**Point defects in crystals that contain molybdenum: distance to the site's neighbours and maximum gap near the Fermi level**

Calculation setup: PBE+D3(BJ), code VASP. The table gives distance to the site's neighbours and maximum gap near the Fermi level for 17 point defects in crystals that contain molybdenum.

| crystal | crystal structure | defect | mean distance to neighbours (Å) | max. gap near the Fermi level (eV) |
|---|---|---|---|---|
| Mo3TeSe4S | Cm | I-doped, cell of 27 atoms | 2.713 | 0.7 |
| WMoS4 | P-6m2 | Cl-doped, cell of 24 atoms | 2.509 | 0.6 |
| MoTeS | Cm | Sc-doped, cell of 27 atoms | 2.756 | 0.6 |
| W3MoTe4Se4 | Pmm2 | 12.5% Bi | 2.871 | 0.6 |
| MoSe2 | P6_3/mmc | Sb-doped, cell of 24 atoms | 2.748 | 0.6 |
| WMo3Se4S4 | R3m | Sb-doped, cell of 24 atoms | 2.738 | 0.5 |
| Mo2TeSeS2 | P3m1 | Nb-doped, −3% biaxial strain in the (0001) plane, cell of 24 atoms | 2.400 | 0.5 |
| Mo2TeSe2S | P3m1 | Br-doped, cell of 24 atoms | 2.601 | 0.5 |
| WMoSe4 | P-6m2 | 25% Cl, +0.75% biaxial strain in the (0001) plane | 2.604 | 0.4 |
| WMoTe2Se2 | P3m1 | As-doped, cell of 24 atoms | 2.577 | 0.4 |
| MoTeSe | P-6m2 | Br-doped, cell of 24 atoms | 2.642 | 0.4 |
| Mo4Se5S3 | Cm | 10% P | 2.404 | 0.3 |
| WMoTeS3 | P3m1 | As-doped, cell of 24 atoms | 2.557 | 0.3 |
| Mo4Se3S5 | Pm | 20% Cl | 2.530 | 0.3 |
| WMoTe2S2 | P3m1 | 12.5% Sb | 2.694 | 0.3 |
| Mo2Se3S | P3m1 | Bi-doped, cell of 24 atoms | 2.800 | 0.2 |
| WMoSeS3 | Cm | 16.7% Sb | 2.832 | 0.2 |

In this set, maximum gap near the Fermi level does not follow distance to the site's neighbours in any clear way. The distance to the site's neighbours of W3MoTe4Se4 with 12.5% Bi is the largest in the set (2.871 Å), and that of Nb-doped Mo2TeSeS2 is the smallest (2.400 Å).